**Data set on crystals of space group Fm-3m that contain iron, with maximum atomic spin moments**

Listed are 7 crystals of space group Fm-3m that contain iron with their maximum atomic spin moments, as calculated in FLEUR with PBE. The mean atomic mass was not calculated but followed from the formula.

```
crystal,mean atomic mass (u),max. spin moment of an atom (μB)
FeCo3,58.16,2.69
FePd3,93.78,3.36
MnFeCo6,58.05,2.63
Rb2NaFeF6,36.38,4.09
Cs2NaFeF6,45.86,4.08
K2NaFeF6,27.10,4.09
Ta3Fe,149.67,0.00
```

- Crystals that contain sodium, 3 in all, averaged 4.09 μB in maximum atomic spin moment, against 2.17 μB for the remaining ones.
- A tendency showed between maximum atomic spin moment and mean atomic mass: as one rose, the other mostly fell.
- FePd3 and MnFeCo6 did not fit the tendency. FePd3 had the larger maximum atomic spin moment, 3.36 μB against 2.63 μB, and still the higher mean atomic mass, 93.78 u against 58.05 u.

Whether every crystal listed here can actually be made was not established by these calculations. Some are known only as calculated structures.